For 6 crystals of space group F-43m that contain oxygen, the table gives the electronic permittivity and band gap. The calculations used PBE as implemented in Quantum ESPRESSO.

| crystal | electronic relative permittivity | band gap (eV) |
|---|---|---|
| TiGeO4 | 2.66 | 4.292 |
| KClO4 | 2.04 | 5.188 |
| KNaNbSbO6 | 4.80 | 2.268 |
| HfSnO4 | 2.28 | 3.670 |
| CsClO4 | 2.09 | 5.338 |
| RbClO4 | 2.05 | 5.250 |

The electronic permittivity tends to be lower in crystals whose band gap is larger. An exception is CsClO4. Its band gap is larger than that of KClO4 (5.338 eV against 5.188 eV), but its electronic permittivity is higher: 2.09 against 2.04. The largest band gap in the table is that of CsClO4, 5.338 eV. The smallest is that of KNaNbSbO6, 2.268 eV. In the series KClO4 5.188 eV, RbClO4 5.250 eV, CsClO4 5.338 eV, the band gap increases at every step.